We start with a table of 18 crystals of 5 elements. Its columns show the effective electron mass and formation energy, each calculated with the unnamed plane-wave code at the HSE06 level.

| crystal | structure | electron mass (mₑ) | formation energy (eV/atom) |
|---|---|---|---|
| TiZnCu2Se2S2 | Fmm2 | 1.13 | −0.8187 |
| Zr3Mn3Ir3SiGe2 | Imm2 | 0.70 | −0.3175 |
| Y4Cu4SeS3O4 | I4mm | 0.33 | −2.2037 |
| Y2Cu2SeSO2 | Imma | 0.30 | −2.1925 |
| Y4Cu4Se3SO4 | I4mm | 0.28 | −2.1854 |
| LiCdAgSiS4 | I-4 | 0.27 | −0.8360 |
| AlGaCu2SeS3 | P1 | 0.21 | −0.8232 |
| GaAg2BSeS3 | P1 | 0.20 | −0.4539 |
| AlInCu2SeS3 | P1 | 0.20 | −0.7814 |
| Cu2HgSiSeS3 | Cm | 0.19 | −0.4996 |
| AlGaCu2Te2Se2 | C2 | 0.14 | −0.5734 |
| Cu2HgSiSe3S | Cm | 0.14 | −0.4473 |
| CdCu2SnSeS3 | Cm | 0.14 | −0.5317 |
| Al4In2Sb4AsP | Cm | 0.13 | −0.2751 |
| ZnAu2SnSe3S | Cm | 0.12 | −0.3113 |
| AlGaCuAgTe4 | I-4 | 0.12 | −0.4354 |
| In2Cu2TeSeS2 | P1 | 0.10 | −0.5224 |
| CdCuAgGeTe4 | I-4 | 0.07 | −0.2853 |

There is a tendency here: the higher the formation energy, the smaller the effective electron mass. It does not hold for every pair. Compare Zr3Mn3Ir3SiGe2 with AlGaCu2Te2Se2. Although Zr3Mn3Ir3SiGe2 has the higher formation energy of the two (−0.3175 eV/atom and −0.5734 eV/atom), its effective electron mass of 0.70 mₑ is larger than the 0.14 mₑ of AlGaCu2Te2Se2. The effective electron mass ranges from 0.07 mₑ for CdCuAgGeTe4 up to 1.13 mₑ for TiZnCu2Se2S2. The formation energy of Zr3Mn3Ir3SiGe2 is −0.3175 eV/atom, very close to the −0.3113 eV/atom of ZnAu2SnSe3S. Their effective electron mass, on the other hand, is quite different, at 0.70 mₑ and 0.12 mₑ.